### Computed volume per atom and maximum atomic spin moment of crystals of space group Cmcm

This file holds volume per atom and maximum atomic spin moment for 10 crystals of space group Cmcm. The values come from PBE+U calculations run in VASP.

| crystal | volume per atom (Å³) | max. spin moment of an atom (μB) |
|---|---|---|
| Na2NiRe2O7 | 12.7 | 1.7 |
| KLiMnO3 | 12.4 | 2.9 |
| LiZrMnF7 | 14.8 | 4.7 |
| HfMnTlF7 | 15.7 | 4.7 |
| Ca2EuInN3 | 18.0 | 6.6 |
| Eu2Zn2Al7Rh3 | 17.8 | 6.7 |
| EuGaSn | 28.1 | 6.8 |
| CsGd2CuS4 | 25.2 | 6.9 |
| GdGa4Cu | 18.3 | 6.9 |
| GdPdPb2 | 26.3 | 7.0 |

In most cases, the maximum atomic spin moment is larger where the volume per atom is larger. This is a tendency, not a rule. The trend does not hold for EuGaSn and CsGd2CuS4. Volume per atom: 28.1 Å³ for EuGaSn, 25.2 Å³ for CsGd2CuS4. Maximum atomic spin moment: 6.8 μB for EuGaSn, 6.9 μB for CsGd2CuS4. So EuGaSn has the larger volume per atom, but its maximum atomic spin moment is smaller. The 3 crystals that contain manganese have a mean volume per atom of 14.3 Å³. The others have a mean of 20.9 Å³. The volume per atom is largest for EuGaSn and smallest for KLiMnO3. The values are 28.1 Å³ and 12.4 Å³.

The calculations cannot tell whether each crystal can be made. Some of them are known only from calculations.